The table below lists the Young's modulus, elastic constant C33, Debye temperature and bulk modulus of 18 crystals of space group R3m that contain carbon, calculated with PET-OMAD-S in UPET. Calculations of this kind do not show whether all of these crystals can actually be made, and some of them exist only on paper.

| crystal | Young's modulus (GPa) | C33 (GPa) | elastic Debye temperature (K) | bulk modulus (GPa) |
|---|---|---|---|---|
| HfTi4CN4 | 406.0 | 435.02 | 727 | 251.62 |
| TiVMoC2 | 267.8 | 392.28 | 589 | 228.65 |
| ScNbCS | 240.2 | 257.40 | 578 | 157.54 |
| Hf3VC2N2 | 400.6 | 422.22 | 545 | 247.30 |
| Ta5Nb3C8 | 377.3 | 430.15 | 520 | 292.76 |
| Hf6NbC4N3 | 396.8 | 417.91 | 518 | 246.79 |
| HfVMoC2 | 268.6 | 389.94 | 473 | 222.13 |
| Zr2Ta2SiC3 | 235.8 | 308.43 | 433 | 199.22 |
| ZrNbSiC | 155.1 | 252.39 | 413 | 161.63 |
| Al4TeSeC2 | 94.1 | 109.17 | 387 | 72.46 |
| Hf3CN | 258.5 | 329.39 | 382 | 176.60 |
| NbSnC2 | 130.6 | 268.39 | 368 | 157.55 |
| VWAsC | 187.9 | 345.55 | 368 | 208.17 |
| Zr2Ta3Si2C3 | 167.5 | 283.96 | 351 | 183.44 |
| HfNbSiC | 154.1 | 269.95 | 348 | 168.37 |
| In2CS | 81.3 | 126.60 | 288 | 70.52 |
| ZrHfC | 106.2 | 219.10 | 268 | 122.86 |
| HfTaC | 106.2 | 294.04 | 227 | 167.47 |

In terms of elastic constant C33, HfTi4CN4 comes out on top with 435.02 GPa, and Al4TeSeC2 at the bottom with 109.17 GPa. Bulk modulus and elastic constant C33 follow each other loosely: the crystals with a higher bulk modulus are mostly those with a higher elastic constant C33. An exception is found for Ta5Nb3C8 and HfTi4CN4: Ta5Nb3C8 has the higher bulk modulus of the two (292.76 GPa against 251.62 GPa), yet its elastic constant C33 is lower (430.15 GPa against 435.02 GPa).